The table below lists the formation energy and volume per atom of 8 crystals of two elements, all calculated with SevenNet-0+D3(BJ) in SevenNet.

```
crystal            formation energy (eV/atom)  volume per atom (Å³)
SiO2 (rutile)                          -2.774                  7.91
ZrF4 (Ccce)                            -3.569                 12.30
SiO2 (P4_12_12)                        -2.857                 13.86
PtS2 (CdI2 type)                       -0.461                 17.43
LiBr (rock salt)                       -1.769                 19.29
LiBr (CsCl type)                       -1.528                 20.21
LiBr (wurtzite)                        -1.742                 24.36
InP (zinc blende)                      -0.167                 25.53
```

- Of the crystals listed, InP has the highest formation energy, -0.167 eV/atom, and ZrF4 the lowest, -3.569 eV/atom.
- As a rule, though not always, a crystal with a larger volume per atom also has a higher formation energy.
- An exception is found in LiBr (wurtzite) and PtS2, where the crystal with the larger volume per atom, LiBr (wurtzite) (24.36 Å³ against 17.43 Å³), has the lower formation energy, -1.742 eV/atom against -0.461 eV/atom.